Data set: lattice parameter a and isotopically pure lattice thermal conductivity at 300 K of crystals of space group Pmm2 that contain phosphorus

This data set lists the lattice parameter a and isotopically pure lattice thermal conductivity at 300 K of 6 crystals of space group Pmm2 that contain phosphorus, all calculated with PET-MAD-S 1.6 in UPET 0.3.1.

```
crystal	a (Å)	lattice thermal conductivity at 300 K, single isotopes (W/(m K))
Ga4SbAsP2	3.999	26.74
GaIn3P4	4.084	38.33
GaIn5AsP5	4.131	24.79
GaIn5SbP5	4.171	13.73
GaIn5BiP5	4.175	5.90
AlInSbP	4.182	19.46
```

The lattice parameters a and isotopically pure lattice thermal conductivities at 300 K in the table broadly move in opposite directions, so that a crystal with a larger lattice parameter a usually has a lower isotopically pure lattice thermal conductivity at 300 K. One departure from this trend is GaIn3P4: its lattice parameter a of 4.084 Å is larger than that of Ga4SbAsP2 (3.999 Å), yet its isotopically pure lattice thermal conductivity at 300 K, 38.33 W/(m K), is higher than the 26.74 W/(m K) of Ga4SbAsP2. Although the lattice parameter a of GaIn5BiP5 is close to that of AlInSbP, at 4.175 Å compared with 4.182 Å, the two crystals have clearly different isotopically pure lattice thermal conductivities at 300 K, 5.90 W/(m K) for GaIn5BiP5 and 19.46 W/(m K) for AlInSbP. In the series GaIn5AsP5 24.79 W/(m K), GaIn5SbP5 13.73 W/(m K), GaIn5BiP5 5.90 W/(m K), where only one element changes as it moves down its group, the isotopically pure lattice thermal conductivity at 300 K falls at every step. Among the crystals listed, the highest isotopically pure lattice thermal conductivity at 300 K belongs to GaIn3P4 (38.33 W/(m K)) and the lowest isotopically pure lattice thermal conductivity at 300 K to GaIn5BiP5 (5.90 W/(m K)). Calculations of this kind do not show whether all of these crystals can actually be made, and some of them exist only on paper.